### Point defects in crystals that contain magnesium: maximum atomic spin moment and maximum gap near the Fermi level

For 6 point defects in crystals that contain magnesium I calculated maximum atomic spin moment and maximum gap near the Fermi level with BEEF-vdW. The runs were done in VASP, and the results are in the table. Geometries come from an earlier relaxation with r2SCAN.

<table>
<tr><th>crystal</th><th>crystal structure</th><th>defect</th><th>max. spin moment of an atom (μB)</th><th>max. gap near the Fermi level (eV)</th></tr>
<tr><td>Mg3BN3</td><td>P4/mmm</td><td>B interstitial, cell of 57 atoms</td><td>0.067</td><td>0.6</td></tr>
<tr><td>Mg2PN3</td><td>Cmc2_1</td><td>In-doped, cell of 48 atoms</td><td>0.252</td><td>2.3</td></tr>
<tr><td>MgInAg2F7</td><td>Imma</td><td>Hg-doped, cell of 44 atoms</td><td>0.322</td><td>1.7</td></tr>
<tr><td>Mg2BiAsO6</td><td>Cmcm</td><td>4.17% P</td><td>0.324</td><td>1.7</td></tr>
<tr><td>MgSiO3</td><td>Cmcm</td><td>B-doped, cell of 60 atoms</td><td>0.423</td><td>4.7</td></tr>
<tr><td>MgO</td><td>rock salt</td><td>Hf-doped, cell of 54 atoms</td><td>1.159</td><td>4.8</td></tr>
</table>

Of all entries, Hf-doped MgO has the largest maximum atomic spin moment, at 1.159 μB. The B interstitial in Mg3BN3 has the smallest, at 0.067 μB. Sorting by maximum atomic spin moment roughly sorts by maximum gap near the Fermi level as well, with a larger maximum atomic spin moment usually meaning a larger maximum gap near the Fermi level. Mg2BiAsO6 with 4.17% P goes against this: its maximum atomic spin moment is larger than that of In-doped Mg2PN3 (0.324 μB against 0.252 μB), yet its maximum gap near the Fermi level is smaller (1.7 eV against 2.3 eV). Mean maximum atomic spin moment: 0.635 μB for the 3 crystals that contain oxygen, 0.214 μB for the remaining ones.